The table lists density and minimum direct gap for 17 crystals of four elements. All values were calculated with r2SCAN in VASP 6.6.1.

```
crystal	structure	density (g/cm³)	minimum direct gap (eV)
YScB2O6	R-3	3.82	5.168
ScAl2GaN4	P-42m	4.00	3.893
SrLi3GaTe4	P-43m	4.03	1.189
Ba2H3NO6	P-62m	4.07	3.050
Cs6CuAgO2	P-6m2	4.13	1.706
CaMoSnO6	P312	4.86	2.588
InB2PN2	P3m1	4.86	0.564
AlGa2In2As5	Cm	5.13	0.688
InCuSeS	Pmm2	5.26	0.232
NaScSn2O6	P4/mmm	5.29	2.826
Hf2Sn2TeS7	Cm	5.30	0.218
BaSr2Zr3O9	P-3m1	5.58	4.034
SrLaInO4	I4mm	6.27	4.101
YCu3Bi2O6	C2/m	6.64	1.906
BaSr2Hf3O9	P-3m1	7.82	4.511
Hf2InCuO6	R3	8.45	1.560
ZrHfN2O	Cm	8.71	2.429
```

Knowing the minimum direct gap of a crystal here does not help to guess its density. The density ranges from 3.82 g/cm³ for YScB2O6 to 8.71 g/cm³ for ZrHfN2O.